## Work function and density of states near the Fermi level for films with (010) faces: calculated values

Here we have 13 films with (010) faces. Their work function and density of states near the Fermi level were computed with PBE, using CP2K. The geometries come from an earlier relaxation with LDA.

```
crystal	crystal structure	film	work function (eV)	DOS within 0.2 eV of the Fermi level (states/eV per atom)
Pt2SiGe(010)	Pmc2_1	17.9 Å	4.6	0.4
NiPtSi2(010)	Pmc2_1	17.2 Å	4.7	0.4
WMoC2S2(010)	Cm	5.6 Å	5.3	0.5
NbWCN(010)	Cm	8.7 Å	4.2	0.5
TiTaSi2(010)	Cmmm	11.1 Å	4.0	0.6
TaNb2CN2(010)	Immm	6.6 Å	3.3	0.6
VRuO4(010)	P2_1/c	7.1 Å	5.2	0.7
NbWB2(010)	Amm2	4.8 Å	4.2	0.7
NbW(010)	Cmmm	11.2 Å	4.6	0.8
TiTaGe2(010)	Amm2	6.0 Å	3.9	0.9
TaMo4(010)	Fmmm	4.5 Å	4.3	1.0
TiTaW2(010)	Cmm2	4.5 Å	4.6	1.2
Hf2Ti7(010)	Amm2	6.8 Å	4.2	1.9
```

There is no obvious pattern linking the work function to the density of states near the Fermi level in these results. If we split the table, the 4 crystals that contain titanium average 1.1 states/eV per atom in density of states near the Fermi level, the remaining ones 0.6 states/eV per atom.